**Volume per atom, effective hole mass and density for a set of crystals that contain strontium**

The volume per atom, effective hole mass and density given here for 8 crystals that contain strontium came from PBE calculations run in the unnamed code.

| crystal | volume per atom (Å³) | hole mass (mₑ) | density (g/cm³) |
|---|---|---|---|
| SrHgO2 (Pnma) | 16.384 | 0.6 | 8.113 |
| SrSn2PbO6 (I-42m) | 13.836 | 1.5 | 7.540 |
| SrY4PbO8 (Amm2) | 15.371 | 1.9 | 6.007 |
| SrZrAg2Te4 (Cmm2) | 32.817 | 0.7 | 5.724 |
| SrTi2SnO6 (R32) | 12.200 | 1.1 | 5.418 |
| Sr2YInTe5 (Cmc2_1) | 34.902 | 0.4 | 5.376 |
| SrZrO3 (I4/mcm) | 14.169 | 2.3 | 5.317 |
| SrCaSn (Pnma) | 35.358 | 0.4 | 3.857 |

A larger effective hole mass tended to go with a smaller volume per atom in this table. Not every pair followed it. SrY4PbO8 had a larger effective hole mass than SrTi2SnO6 (1.9 mₑ against 1.1 mₑ), but a volume per atom of 15.371 Å³, which was larger than the 12.200 Å³ of SrTi2SnO6.